## Computed formation energy, density and mean nearest-neighbour distance of crystals of space group Pm

The following values are calculated, not measured: formation energy, density and mean nearest-neighbour distance for 12 crystals of space group Pm, obtained with PBEsol in the unnamed code. Unlike the other columns, the mean atomic mass is taken from the formula rather than from any calculation.

| crystal | formation energy (eV/atom) | density (g/cm³) | mean atomic mass (u) | mean nearest-neighbour distance (Å) |
|---|---|---|---|---|
| Pd4Ir4Si5Ge3 | -0.61 | 10.9 | 97.05 | 2.4241 |
| Sc3B5AsP7 | -0.39 | 3.3 | 30.04 | 2.0523 |
| Ta4NbMo3C6 | -0.44 | 11.9 | 84.04 | 2.1426 |
| Ni2PdRuSi2Ge2 | -0.48 | 8.1 | 65.79 | 2.3550 |
| SnPb3Te2Se2 | -0.41 | 7.8 | 144.18 | 3.0138 |
| Hf4Ti3IrSi8 | -0.77 | 8.6 | 79.65 | 2.5139 |
| Zn3CdO4 | -1.33 | 6.1 | 46.57 | 1.9855 |
| Ga7BAs8 | -0.23 | 5.4 | 68.64 | 2.3264 |
| Ni5Pd3Si2Ge6 | -0.44 | 8.3 | 69.04 | 2.3672 |
| AlGa2InAs4 | -0.29 | 5.0 | 72.62 | 2.4679 |
| V3Al3N8 | -0.88 | 3.5 | 24.70 | 1.8020 |
| CoNi3Si2Ge2 | -0.48 | 7.3 | 54.56 | 2.2876 |

Of the crystals listed, SnPb3Te2Se2 has the largest mean nearest-neighbour distance, at 3.0138 Å, while V3Al3N8 has the smallest, at 1.8020 Å. There is a general tendency for the mean nearest-neighbour distance to be larger in crystals whose mean atomic mass is higher, with some departures. This does not hold for Ta4NbMo3C6 and Ni2PdRuSi2Ge2. Although the mean atomic mass of Ta4NbMo3C6 is higher (84.04 u compared with 65.79 u), its mean nearest-neighbour distance is smaller (2.1426 Å compared with 2.3550 Å).